Listed: 12 crystals of three elements, with their Poisson's ratio and Debye temperature from r2SCAN calculations in the unnamed code. No calculation is needed for the mean atomic mass, which follows from the formula.

```
crystal   structure  Poisson's ratio  mean atomic mass (u)  elastic Debye temperature (K)
Sc3AlN4       P-43m            0.348                  27.2                          564.1
ZrV3N4        Pm-3m            0.258                  37.5                          805.4
V2ZnAl5        Cmmm            0.189                  37.8                          657.6
Al4Ni3Ru      Im-3m            0.300                  48.1                          526.2
CrReO4        P-43m            0.419                  50.4                          222.3
InCuO2         R-3m            0.371                  52.6                          349.9
ZnWO3          C2/m            0.370                  59.4                          354.5
HfSnO4         Cmmm            0.294                  60.2                          513.8
Ga2InAs3     P6_3mc            0.254                  79.8                          303.5
CdWN2      P6_3/mmc            0.324                  81.1                          403.7
HfRuN          P3m1            0.372                  97.9                          315.9
Ga2HgTe4      I-42m            0.282                 121.5                          169.2
```

- Debye temperature: maximum 805.4 K (ZrV3N4), minimum 169.2 K (Ga2HgTe4).
- Debye temperature and mean atomic mass mostly run opposite: a higher Debye temperature usually means a lower mean atomic mass.
- An exception: the Debye temperature of CdWN2 is higher than that of CrReO4 (403.7 K against 222.3 K), but its mean atomic mass is higher (81.1 u against 50.4 u).
- For the 3 crystals that contain aluminium, the Debye temperature averages 582.6 K. For the remaining crystals it averages 382.0 K.